Calculated mean nearest-neighbour distance, density and formation energy of crystals that contain indium

For 13 crystals that contain indium, we calculated the mean nearest-neighbour distance, density and formation energy with PET-MAD-S 1.6 as implemented in UPET. The mean atomic mass follows from the formula alone and does not come from the calculations.

```
crystal,structure,mean atomic mass (u),mean nearest-neighbour distance (Å),density (g/cm³),formation energy (eV/atom)
Al7InN8,Cmmm,25.98,1.991,4.87,-1.21
Al2GaInP4,Amm2,45.30,2.386,3.47,-0.57
Al3In5N8,P3m1,47.94,2.000,5.88,-0.58
GaIn3As4,Pm,89.23,2.559,5.49,-0.37
In6Au2Sn,P-3m1,133.51,2.874,8.63,-0.17
Ga5In3As8,P3m1,80.78,2.498,5.38,-0.38
ScAlIn2As4,P3m1,75.16,2.568,4.61,-0.58
Y2ScIn3N6,C2,54.27,2.306,6.91,-1.00
In3Sb2N,P3m1,100.33,2.497,6.00,0.14
In2CuS4,spinel,60.20,2.397,4.80,-0.61
Ga4InBi3P2,R3m,108.26,2.536,6.36,-0.12
GaIn2N3,Cmcm,56.90,2.049,7.01,-0.12
AgInTe2,P-4m2,119.47,2.797,5.84,-0.37
```

The formation energy mostly increases with the mean atomic mass, so a higher mean atomic mass usually means a higher formation energy. The tendency does not hold for GaIn3As4 and GaIn2N3. Although GaIn3As4 has a higher mean atomic mass, 89.23 u compared with 56.90 u, its formation energy of -0.37 eV/atom is lower than the -0.12 eV/atom of GaIn2N3. Separating the 4 crystals that contain aluminium from the rest gives mean formation energy values of -0.73 eV/atom and -0.33 eV/atom, respectively.